## Calculated band gaps of crystals that contain bromine

With r2SCAN in Quantum ESPRESSO 7.5, the band gaps were calculated for 7 crystals that contain bromine. The table collects the results. All structures were first relaxed with r2SCAN+D3(BJ), and these relaxed structures were used here. No calculation is needed for the mean atomic mass, which follows from the formula alone.

```
crystal,band gap (eV),mean atomic mass (u)
YBr (P-3m1),0.0,84.41
Cd3Br4Cl2 (P-1),3.3,80.86
ZnCdBr2Cl2 (Cm),3.6,68.08
SiBr4 (P2_1/c),4.5,69.54
HBr (Cmc2_1),5.1,40.46
BeIBr (Ima2),5.1,71.94
BeBr2 (Ibam),5.9,56.27
```

At the top end of the band gap range stands BeBr2 with 5.9 eV. The bottom end is YBr with 0.0 eV. As a tendency, mean atomic mass drops as band gap grows. Entries with a larger band gap generally show a lower mean atomic mass. Against this tendency, BeIBr has a larger band gap than ZnCdBr2Cl2 (5.1 eV against 3.6 eV) but a higher mean atomic mass (71.94 u against 68.08 u).